# The formation energy, density of states near the Fermi level and volume per atom of crystals that contain titanium

The table below lists the formation energy, density of states near the Fermi level and volume per atom of 9 crystals that contain titanium, all calculated with r2SCAN in the unnamed code.

| crystal | formation energy (eV/atom) | DOS within 0.2 eV of the Fermi level (states/eV per atom) | volume per atom (Å³) |
|---|---|---|---|
| Ti2V (Cmcm) | 0.1114 | 1.213 | 15.84 |
| TiVZn6 (P4/mmm) | -0.1455 | 0.605 | 14.03 |
| TiTaRe2 (P4mm) | -0.2549 | 0.470 | 15.67 |
| TiTaC2 (P-4m2) | -0.3573 | 0.329 | 13.54 |
| TiTaSi2 (P-6m2) | -0.3615 | 0.393 | 15.34 |
| TiTaGe (I4/mmm) | -0.5204 | 0.498 | 17.02 |
| Ti3Nb3C4 (P3m1) | -0.6623 | 0.642 | 12.82 |
| ZrTiSi2 (P2_1/m) | -0.8589 | 0.271 | 16.29 |
| LiTiPt2 (Heusler) | -0.8859 | 0.602 | 14.31 |

There is no clear trend linking density of states near the Fermi level and volume per atom among these crystals. No crystal in the table exceeds the volume per atom of TiTaGe, at 17.02 Å³, and none falls below that of Ti3Nb3C4, at 12.82 Å³.